This section collects the maximum zone-centre phonon frequency without LO shift, minimum optical phonon frequency and mean nearest-neighbour distance of 10 crystals that contain lithium. Every value was obtained from PBE calculations carried out in VASP.

\begin{tabular}{lrrrr}
\hline
crystal & structure & max. phonon at Γ, no LO shift (cm⁻¹) & min. optical phonon at Γ (cm⁻¹) & mean nearest-neighbour distance (Å) \\
\hline
NaLiNb2O6 & R3 & 873.17 & 123.77 & 1.972 \\
Li2CS3 & P6\_3/mcm & 856.48 & 64.08 & 2.031 \\
LiNbO3 & R-3c & 849.17 & -212.56 & 1.989 \\
Li2ZrTeO6 & R3 & 767.33 & 161.86 & 1.972 \\
Li4FeF7 & F-43m & 641.05 & 87.38 & 1.861 \\
Li2F & CdI2 type & 514.53 & 192.26 & 2.039 \\
LiInTl2F6 & Fm-3m & 454.38 & 46.02 & 2.306 \\
Li2GaPd & F-43m & 405.39 & 147.54 & 2.641 \\
Li2CdPt & F-43m & 345.53 & 123.37 & 2.766 \\
LiInTe2 & R3m & 341.55 & 31.41 & 2.759 \\
\hline
\end{tabular}

In these crystals, a larger mean nearest-neighbour distance generally goes along with a lower maximum zone-centre phonon frequency without LO shift. Comparing Li2CS3 with Li4FeF7 shows a departure from the tendency: Li2CS3 has the larger mean nearest-neighbour distance (2.031 Å versus 1.861 Å) but the higher maximum zone-centre phonon frequency without LO shift (856.48 cm⁻¹ versus 641.05 cm⁻¹). Comparing Li2CS3 with Li2F is instructive here: their mean nearest-neighbour distance differs only slightly, 2.031 Å against 2.039 Å, while their maximum zone-centre phonon frequency without LO shift is clearly different, 856.48 cm⁻¹ against 514.53 cm⁻¹. The two ends of the range in mean nearest-neighbour distance are marked by Li2CdPt, with 2.766 Å, and by Li4FeF7, with 1.861 Å.

In the table of phonon frequencies, a negative value stands for an imaginary frequency. Such a mode indicates that the structure is not stable in this form.